In the table, 17 sheets that contain iodine are listed together with their mean nearest-neighbour distance and band gap, obtained from PBE+D3(BJ) calculations performed in VASP.

| crystal | form | mean nearest-neighbour distance (Å) | band gap (eV) |
|---|---|---|---|
| BiTeI | 2 layers | 3.1182 | 1.2 |
| IO3 | 2 layers | 1.8692 | 1.8 |
| TeI | 2 layers | 2.8905 | 0.7 |
| Hf2IBrN2 | single layer | 2.4156 | 1.0 |
| Al2GePbI2 | 2 layers | 2.8277 | 0.0 |
| Ti5AlI2 | single layer | 2.7938 | 0.0 |
| ZrHfI2N2 | 3 layers | 2.4501 | 0.7 |
| Sr2CuI2O2 | 3 layers | 2.5642 | 0.0 |
| Sb2I3Cl3 | 2 layers | 2.8178 | 1.8 |
| SnIBr | single layer | 3.0696 | 2.2 |
| La2TeI2 | 2 layers | 3.1938 | 0.0 |
| LaCeTeI2 | single layer | 3.1685 | 0.0 |
| In2SbI | single layer | 2.9396 | 0.8 |
| BiSbSe2I2 | 2 layers | 2.8572 | 1.4 |
| GaCuI4 | 3 layers | 2.7712 | 0.0 |
| ZrPI | 4 layers | 2.6964 | 0.0 |
| MgI2 | 2 layers | 2.9134 | 3.6 |

Of the crystals listed, La2TeI2 has the largest mean nearest-neighbour distance, 3.1938 Å, and IO3 has the smallest mean nearest-neighbour distance, 1.8692 Å. The mean nearest-neighbour distances and band gaps in the table show no consistent connection. TeI and MgI2 have nearly the same mean nearest-neighbour distance (2.8905 Å and 2.9134 Å) but clearly different band gaps (0.7 eV and 3.6 eV).